The following table contains calculated values of minimum direct gaps for 13 crystals of space group P4/mmm. The calculations were carried out in the unnamed plane-wave code with PBEsol0. The crystal structures used here had been relaxed beforehand with a different method, PBEsol. Unlike the other values, the mean atomic mass is not a calculated result. It is taken from the formula.

```
crystal,minimum direct gap (eV),mean atomic mass (u)
Mg3ZnO4,5.99,25.29
Sr2ZrTiO6,4.41,41.03
GaAlN2,4.29,31.18
InAlN2,4.29,42.45
Ba2ZrTiO6,4.18,50.97
Hf2SnPb3O9,4.18,82.75
K2TaNbO6,4.00,44.80
ZrTi2Pb3O9,3.72,63.50
Ti2SnPb3O9,3.64,65.34
HfTi2Pb3O9,3.63,69.32
ZrTiPb2O6,3.54,64.95
ScAlN2,2.42,24.99
YAlN2,2.21,35.98
```

For Mg3ZnO4, the minimum direct gap is largest in the table, at 5.99 eV. For YAlN2, it is smallest, at 2.21 eV. In this table, minimum direct gap and mean atomic mass are not related in any clear way. When the mean minimum direct gap is taken separately, 3.30 eV is obtained for the 4 crystals that contain aluminium and 4.14 eV for the others.